For 10 point defects in crystals that contain tantalum, we calculated the defect formation energy, outward shift of the neighbours and maximum shift of a host atom with SevenNet-0+D3(BJ), using SevenNet. The results are collected in the table below.

```
crystal	crystal structure	defect	defect formation energy (eV)	mean outward shift of neighbours (Å)	max. shift of a host atom (Å)
KTaO3	cubic perovskite	K vacancy, cell of 34 atoms	4.0	0.02	0.0
NaTaN2	R-3m	Na vacancy, cell of 27 atoms	2.7	0.02	0.1
Sr2Ta2O7	Fd-3m	O vacancy (next to 4 Sr), cell of 43 atoms	4.8	0.06	0.1
Li2TaSbO6	R3	Li vacancy (site 1 of 2), cell of 39 atoms	4.3	0.07	0.1
Ba2Ta2O7	Imma	Ba vacancy (4-fold site), cell of 43 atoms	7.5	0.07	0.2
K2TaNbO6	Pmm2	O vacancy (site 4 of 5), cell of 29 atoms	5.0	0.13	0.2
ScTaO4	C2/c	Sc vacancy, cell of 23 atoms	14.0	0.14	0.3
Ba3SrTa2O9	P-3m1	Ta vacancy, cell of 29 atoms	16.8	-0.01	0.5
LiTaO3	R3c	Ta vacancy, cell of 39 atoms	17.9	0.20	0.6
Li2TaPO6	R3	O vacancy (next to 1 P), cell of 39 atoms	5.4	-0.56	0.7
```

As a rule, the maximum shift of a host atom tends to be larger where the defect formation energy is higher. Against the tendency, the maximum shift of a host atom of the Sc vacancy in ScTaO4 is smaller than that of the O vacancy in Li2TaPO6 (0.3 Å against 0.7 Å), even though the Sc vacancy in ScTaO4 has the higher defect formation energy (14.0 eV against 5.4 eV). Keep in mind that these are neutral defects, and that their energies assume atoms are exchanged with the pure elements.